I ran PBEsol calculations in VASP for 12 crystals of space group P3m1, and the table collects the resulting density, formation energy and volume per atom. Unlike the other columns, the mean atomic mass does not depend on the calculations. It is given by the formula.

| crystal | density (g/cm³) | mean atomic mass (u) | formation energy (eV/atom) | volume per atom (Å³) |
|---|---|---|---|---|
| HfSi2Ge3 | 5.34 | 75 | 0.2478 | 23.437 |
| Si7Sn9 | 4.74 | 79 | 0.1760 | 27.673 |
| Ga2InBi3 | 7.22 | 147 | 0.0670 | 33.766 |
| Al2In4P3N3 | 4.88 | 54 | −0.1673 | 18.384 |
| Co6Ni2SiGe3 | 9.04 | 60 | −0.2851 | 10.980 |
| AlInB4N6 | 4.66 | 22 | −0.6220 | 7.994 |
| Cr7WN8 | 8.37 | 41 | −0.6897 | 8.185 |
| Zr4Hf2P5C | 7.30 | 74 | −1.2901 | 16.841 |
| ZrTaNb4N6 | 9.42 | 61 | −1.3211 | 10.694 |
| Y6AlGaN8 | 5.00 | 46 | −1.4545 | 15.399 |
| ZrHfTaN3 | 12.21 | 82 | −1.6924 | 11.170 |
| Ce2YScO6 | 6.27 | 51 | −3.4158 | 13.507 |

At the top end of the volume per atom column sits Ga2InBi3 with 33.766 Å³. At the bottom end sits AlInB4N6 with 7.994 Å³. In most cases, a crystal whose volume per atom is larger also has a mean atomic mass that is higher. Al2In4P3N3 and ZrHfTaN3 are a case where the trend breaks. Although Al2In4P3N3 has the larger volume per atom, at 18.384 Å³ versus 11.170 Å³, its mean atomic mass is lower, at 54 u versus 82 u. The mean volume per atom is 11.971 Å³ for the 6 crystals that contain nitrogen and 21.034 Å³ for all the others.